Listed below are the shear modulus, band gap and bulk modulus of 13 crystals of space group I4_1/amd that contain oxygen. The numbers come from calculations with PBEsol as the method and VASP as the code.

| crystal | shear modulus (GPa) | band gap (eV) | bulk modulus (GPa) |
|---|---|---|---|
| SrCrO4 | 21.1 | 2.38 | 66.2 |
| CaWO4 | 27.0 | 4.32 | 78.9 |
| SrCu2O2 | 28.9 | 1.76 | 83.5 |
| BiO2 | 19.7 | 0.00 | 112.5 |
| CaZnO2 | 62.1 | 2.41 | 132.8 |
| YTaO4 | 42.5 | 4.36 | 137.1 |
| YVO4 | 50.7 | 2.88 | 138.2 |
| ZnCdO2 | 54.2 | 0.00 | 160.3 |
| GeO2 | 89.2 | 2.36 | 182.4 |
| TiO2 | 57.1 | 2.06 | 190.4 |
| ZrTiO4 | 54.9 | 3.43 | 200.4 |
| ZrSiO4 | 101.6 | 4.69 | 220.9 |
| SiO2 | 155.8 | 6.03 | 236.7 |

- As a rule, where the shear modulus is higher, the bulk modulus is higher too.
- Compare CaZnO2 with ZnCdO2: although CaZnO2 has the higher shear modulus, 62.1 GPa as opposed to 54.2 GPa, its bulk modulus (132.8 GPa) is lower than that of ZnCdO2 (160.3 GPa).
- Of all crystals in the table, SiO2 has the highest shear modulus, at 155.8 GPa, and BiO2 the lowest, at 19.7 GPa.